## Calculated longitudinal speed of sound, density, Young's modulus and volume per atom across crystals that contain phosphorus

Below are calculated longitudinal speed of sound, density, Young's modulus and volume per atom for 10 crystals that contain phosphorus. The calculations used PBEsol and ran in the unnamed plane-wave code.

| crystal | structure | longitudinal speed of sound (km/s) | density (g/cm³) | Young's modulus (GPa) | volume per atom (Å³) |
|---|---|---|---|---|---|
| MgCu4P2 | P4_2/mnm | 5.6 | 6.062 | 129.2 | 13.321 |
| CuPSe | Pnma | 4.8 | 5.073 | 75.2 | 18.931 |
| SbP3 | Pm | 4.5 | 4.447 | 69.5 | 20.038 |
| CdP4 | P2_1/c | 5.2 | 3.911 | 77.4 | 20.065 |
| Ga2AsP | P3m1 | 5.4 | 4.774 | 119.3 | 21.335 |
| Al3GaAs2P2 | Pm | 6.3 | 3.490 | 110.6 | 21.555 |
| Al7As6P | R3 | 6.0 | 3.532 | 102.5 | 22.477 |
| Al2InSbP2 | P3m1 | 5.3 | 3.940 | 86.4 | 24.759 |
| InP | zinc blende | 4.8 | 4.768 | 83.3 | 25.388 |
| AlGa3Bi3P | Pmm2 | 3.5 | 6.521 | 62.1 | 28.460 |

At the top for Young's modulus stands MgCu4P2, with 129.2 GPa. At the bottom stands AlGa3Bi3P, with 62.1 GPa. In most cases, the crystal with the higher Young's modulus also has the higher longitudinal speed of sound. The tendency does not hold for MgCu4P2 and Al3GaAs2P2. With 129.2 GPa against 110.6 GPa, MgCu4P2 has the higher Young's modulus, but with 5.6 km/s against 6.3 km/s, its longitudinal speed of sound is lower.